### Lattice parameter a, shear modulus and bulk modulus computed for crystals of space group Pm that contain arsenic

For 7 crystals of space group Pm that contain arsenic, lattice parameter a, shear modulus and bulk modulus were calculated with MACE-MPA-0+D3(BJ) using MACE and are tabulated below.

| crystal | a (Å) | shear modulus (GPa) | bulk modulus (GPa) |
|---|---|---|---|
| Ga2In2As3N | 5.5237 | 26.01 | 66.1 |
| Ga2In2SbAs3 | 6.0224 | 24.18 | 57.0 |
| HfTiAs2Br2 | 6.3113 | 18.34 | 30.6 |
| Al3SbAs2 | 7.1201 | 30.44 | 76.7 |
| Ga3SbAs2 | 7.1438 | 29.44 | 61.7 |
| AlIn7As2P6 | 7.2272 | 27.10 | 71.4 |
| In3SbAs2 | 7.6610 | 17.67 | 50.5 |

No clear link between lattice parameter a and shear modulus appears in these data. Averaged over the 3 crystals that contain gallium, the lattice parameter a is 6.2300 Å. Over the others it is 7.0799 Å. With only one element changing down its group, the lattice parameter a increases throughout: Al3SbAs2 7.1201 Å, Ga3SbAs2 7.1438 Å, In3SbAs2 7.6610 Å. The lattice parameter a ranges from 5.5237 Å for Ga2In2As3N to 7.6610 Å for In3SbAs2.